### Calculated density of states near the Fermi level and work function of films with (10-10) faces

Each of the 15 films with (10-10) faces in the table was calculated with PBEsol using SIESTA 5.4.2, and the columns give their density of states near the Fermi level and work function. The crystal structures used here had been relaxed beforehand with r2SCAN.

```
crystal          crystal structure    film  DOS within 0.2 eV of the Fermi level (states/eV per atom)  work function (eV)
PtAs(10-10)              NiAs type  13.4 Å                                                       0.50                 4.8
ZnGaAu(10-10)                P-62m  12.5 Å                                                       0.36                 4.4
TaW6(10-10)                    R-3   3.4 Å                                                       1.19                 4.3
TaN(10-10)                   P-62m  16.5 Å                                                       0.24                 4.1
TiMoN2(10-10)                P-3m1   4.9 Å                                                       0.56                 4.1
Ti3Sn(10-10)              P6_3/mmc  10.1 Å                                                       1.48                 4.0
TiGaNi(10-10)                P-62m  17.4 Å                                                       0.72                 3.9
Nb2Al3Ni(10-10)           P6_3/mmc   8.9 Å                                                       0.66                 3.8
HfAl2(10-10)              P6_3/mmc   9.0 Å                                                       0.48                 3.6
HfAlNi(10-10)                P-62m  17.7 Å                                                       0.53                 3.6
ZrHfSn(10-10)                P-62m   6.7 Å                                                       1.45                 3.5
Mg2Pb(10-10)             CdI2 type  14.7 Å                                                       0.47                 3.5
ZrAlNi(10-10)                P-62m   5.9 Å                                                       0.89                 3.2
YGaPt(10-10)                 P-62m  12.6 Å                                                       0.69                 3.0
ZrO(10-10)                   P-62m   7.6 Å                                                       0.59                 2.9
```

If the crystals are sorted by density of states near the Fermi level, their work function shows no clear pattern. Among the entries, 3 crystals contain zirconium. Their work function averages 3.2 eV, while the others average 3.9 eV. The work function ranges from 2.9 eV for ZrO(10-10) to 4.8 eV for PtAs(10-10).